## Table of band gap and maximum atomic spin moment for crystals that contain lithium

I calculated the band gap and maximum atomic spin moment of 14 crystals that contain lithium with rSCAN, using VASP, and put the results in the table below. The structures were relaxed beforehand with PBEsol, not with the method used for these values. The average atomic mass is fixed by the formula, so it doesn't depend on the calculations.

```
crystal     structure  band gap (eV)  mean atomic mass (u)  max. spin moment of an atom (μB)
LiMn2InO4        Pmm2          0.000                  37.0                              4.50
Li2Ta3MnO8        R3m          0.000                  52.8                              4.31
LiMnAs         P4/nmm          0.553                  45.6                              3.89
LiFeSbO4         Pnma          0.000                  35.5                              3.87
LiMnSnO4       Pmc2_1          0.618                  34.9                              3.73
NaLiMn2O4        Pmm2          0.828                  25.5                              3.70
LiFePO4          Pnma          1.052                  22.5                              3.66
LiFeAsO4         Pnma          0.295                  28.8                              3.66
LiFePt2        P4/mmm          0.000                 113.2                              3.38
LiCrTe2         P-3m1          0.000                  78.5                              3.27
Li2MnF6         P-3m1          3.060                  20.3                              2.80
LiCrO2           C2/m          2.547                  22.7                              2.77
Li2VO2           C2/m          1.765                  19.4                              2.49
LiLaVAs2         Pmmm          0.000                  69.3                              2.21
```

Going down the group (LiFePO4 1.052 eV, LiFeAsO4 0.295 eV, LiFeSbO4 0.000 eV), the band gap falls at every step. In general, the mean atomic mass goes down as the band gap goes up. Where the band gap is larger, the mean atomic mass tends to be lower. I'd point to LiMnAs and LiFeSbO4 as one exception. The band gap is 0.553 eV for LiMnAs and 0.000 eV for LiFeSbO4, while the mean atomic mass is 45.6 u for LiMnAs and 35.5 u for LiFeSbO4, so the mean atomic mass of LiMnAs is higher despite its larger band gap.

These results don't settle whether each crystal can be made, and some of them are purely hypothetical.